For each of 9 films with (001) faces, the table shows the mean nearest-neighbour distance and surface energy. These are calculated values (PET-OMat-S+D3(BJ), UPET 0.3.1).

| crystal | crystal structure | film | mean nearest-neighbour distance (Å) | surface energy (J/m²) |
|---|---|---|---|---|
| HfVO4(001) | P2_1 | 14.9 Å | 1.99 | 2.722 |
| ZrGeO4(001) | I4_1/a | 13.2 Å | 1.85 | 1.223 |
| Ag2CO3(001) | P2_1/m | 9.8 Å | 1.58 | 0.569 |
| MgO(001) | rock salt | 6.3 Å | 2.10 | 1.359 |
| SnS2(001) | Fd-3m | 7.8 Å | 2.52 | 0.521 |
| CaSnO3(001) | Pnma | 8.4 Å | 2.11 | 1.457 |
| Ga2AsP(001) | C2/m | 13.4 Å | 2.40 | 0.996 |
| YP5(001) | P2_1/m | 5.2 Å | 2.25 | 1.179 |
| RhSb2(001) | P2_1/c | 9.0 Å | 2.57 | 1.240 |

The range of surface energy runs from 0.521 J/m² for SnS2(001) up to 2.722 J/m² for HfVO4(001). Knowing the mean nearest-neighbour distance of a crystal in this table says little about its surface energy.